Defect formation energy and maximum shift of a host atom computed for point defects in crystals that contain niobium

For 13 point defects in crystals that contain niobium, the table gives the defect formation energy and maximum shift of a host atom as calculated in the unnamed plane-wave code at the PBEsol level.

| crystal | crystal structure | defect | defect formation energy (eV) | max. shift of a host atom (Å) |
|---|---|---|---|---|
| NbSbO4 | Pna2_1 | Sb vacancy, cell of 47 atoms | 5.378 | 1.02 |
| Ba3MgTaNbO9 | P3m1 | Nb interstitial, cell of 31 atoms | 6.661 | 0.67 |
| NbNiGe2 | P4/nmm | Nb interstitial, cell of 33 atoms | 4.366 | 0.61 |
| YNbO4 | C2/c | Y vacancy, cell of 23 atoms | 14.898 | 0.30 |
| NbW2Si6 | C222 | Si-on-W antisite, cell of 36 atoms | 4.041 | 0.21 |
| TiNbAl6 | C2/m | Al vacancy (next to 8 Al, 3 Nb and 1 Ti), cell of 23 atoms | 2.869 | 0.16 |
| NbSi3C4 | P3m1 | Li interstitial, cell of 33 atoms | 0.720 | 0.13 |
| TaNb3N4 | Imm2 | Nb vacancy (site 2 of 2), cell of 31 atoms | 2.205 | 0.07 |
| Ta3Nb3C2N4 | Cm | C vacancy (next to 2 Nb and 4 Ta), cell of 35 atoms | 1.385 | 0.06 |
| Nb2AsC | P6_3/mmc | As vacancy, cell of 31 atoms | 2.441 | 0.04 |
| Nb2CN | Pmm2 | N vacancy, cell of 31 atoms | 3.554 | 0.04 |
| NbWSi3Ge | Pm | Ge-on-Si antisite (next to 4 Ge, 3 Nb, 1 Si and 2 W), cell of 24 atoms | 0.480 | 0.03 |
| NbWMo | P3m1 | W-on-Nb antisite, cell of 27 atoms | 0.152 | 0.02 |

Of all entries, the Y vacancy in YNbO4 has the highest defect formation energy (14.898 eV) and the W-on-Nb antisite in NbWMo the lowest defect formation energy (0.152 eV). Crystals with a larger maximum shift of a host atom mostly have a higher defect formation energy as well. The tendency does not hold for the Li interstitial in NbSi3C4 and the N vacancy in Nb2CN. Although the Li interstitial in NbSi3C4 has a larger maximum shift of a host atom (0.13 Å against 0.04 Å), its defect formation energy of 0.720 eV is lower than the 3.554 eV of the N vacancy in Nb2CN. The mean defect formation energy is 8.979 eV among the 3 crystals that contain oxygen and 2.221 eV among the rest.

Defect energies are given for neutral defects, with atoms exchanged with the pure elements.